# Crystals that contain lithium: formation energy, band gap and effective electron mass

This table brings together 17 crystals that contain lithium and their formation energy, band gap and effective electron mass. The numbers come from PBEsol calculations run in CP2K. The mean atomic mass is not a result of the calculations. It follows directly from the formula.

| crystal | structure | formation energy (eV/atom) | band gap (eV) | mean atomic mass (u) | electron mass (mₑ) |
|---|---|---|---|---|---|
| SrLi2Ta2O7 | I4/mmm | -2.9510 | 2.145 | 47.9 | 0.420 |
| Li5ReO6 | C2/m | -2.0972 | 2.249 | 26.4 | 1.549 |
| LiAsSe2 | Cm | -0.5527 | 0.337 | 60.0 | 0.086 |
| Li2TaNbSe6 | R3 | -0.7350 | 0.445 | 76.2 | 0.369 |
| NaLiIn2Te4 | I422 | -0.5000 | 0.351 | 96.2 | 0.195 |
| NaLi4ReO6 | C2 | -2.0177 | 2.316 | 27.7 | 1.835 |
| Li2TaNbO6 | C2/c | -2.6773 | 3.796 | 38.4 | 1.625 |
| SrLi2TaNbO7 | I4mm | -2.8433 | 1.538 | 40.6 | 0.415 |
| Na3Li2ReO6 | C2 | -1.8960 | 2.284 | 30.4 | 1.742 |
| Li4Zn3CdAs4 | P-43m | -0.4536 | 0.397 | 53.0 | 0.036 |
| Li2ZnSnS4 | Pc | -0.9048 | 2.049 | 40.8 | 0.362 |
| Li3ICl2 | I4/mmm | -1.6831 | 4.410 | 36.4 | 0.411 |
| RbLi2BiI6 | Fm-3m | -0.7780 | 2.009 | 107.0 | 0.434 |
| LiTaSiO5 | C2/c | -2.8385 | 3.791 | 37.0 | 1.094 |
| LiSbTe2 | Fd-3m | -0.4621 | 0.688 | 96.0 | 0.171 |
| KLiTe | P4/nmm | -1.0587 | 2.370 | 57.9 | 0.231 |
| Li2TaNbO6 | C2 | -2.6795 | 3.783 | 38.4 | 1.748 |

If you sort the crystals by formation energy, the effective electron mass generally falls as you go, if not at every single step. Not every crystal fits, though. NaLi4ReO6 has a higher formation energy than SrLi2Ta2O7 (-2.0177 eV/atom against -2.9510 eV/atom), yet a larger effective electron mass (1.835 mₑ against 0.420 mₑ). The mean effective electron mass is 1.709 mₑ among the 3 crystals that contain rhenium, compared with 0.543 mₑ among the rest. Looking down the effective electron mass column, the largest value belongs to NaLi4ReO6 (1.835 mₑ) and the smallest to Li4Zn3CdAs4 (0.036 mₑ).